**How crystals of three elements compare in net spin moment per atom and volume per atom**

Using VASP and PBEsol, we calculated the net spin moment per atom and volume per atom for 15 crystals of three elements, and the table shows the results. The average atomic mass comes from the chemical formula rather than from the calculations.

```
crystal    structure  mean atomic mass (u)  net moment per atom (μB)  volume per atom (Å³)
Dy2NiIr      Heusler                143.98                       2.4                 18.58
Fe4PbAs         P4mm                 84.25                       1.5                 14.72
MnCo2Pb      Heusler                 95.00                       1.3                 13.54
LaGdPt4        F-43m                179.41                       1.2                 18.89
EuAl3Ru2      P6/mmm                 72.51                       1.2                 17.27
Co3Ni2Pd3       Pmm2                 76.68                       1.0                 12.11
FeCoB           Fmmm                 41.86                       0.9                  8.51
ErTlSe2         R-3m                132.40                       0.7                 27.33
Zn2FeW        P4/mmm                 92.61                       0.7                 13.48
MnFe2Sn       P4/mmm                 71.33                       0.3                 12.73
FeCu5Se6        P3m1                 70.62                       0.1                 18.70
LiV2O5          Pnma                 23.60                       0.1                 11.66
Li6CoSn2       P-62m                 37.55                       0.1                 17.04
MgVO2           C2/m                 26.81                       0.0                  9.29
KVO2            C2/m                 30.51                       0.0                 11.77
```

- The mean atomic mass generally follows the volume per atom. Crystals with a larger volume per atom mostly show a higher mean atomic mass, even if not all of them do.
- FeCu5Se6 and MnCo2Pb go against this trend. FeCu5Se6 has the larger volume per atom (18.70 Å³ against 13.54 Å³), yet its mean atomic mass is lower, at 70.62 u against 95.00 u.
- No crystal in the table exceeds the volume per atom of ErTlSe2, at 27.33 Å³, and none falls below that of FeCoB, at 8.51 Å³.
- Split the table in two. The 3 crystals that contain vanadium average 10.91 Å³ in volume per atom, the others 16.07 Å³.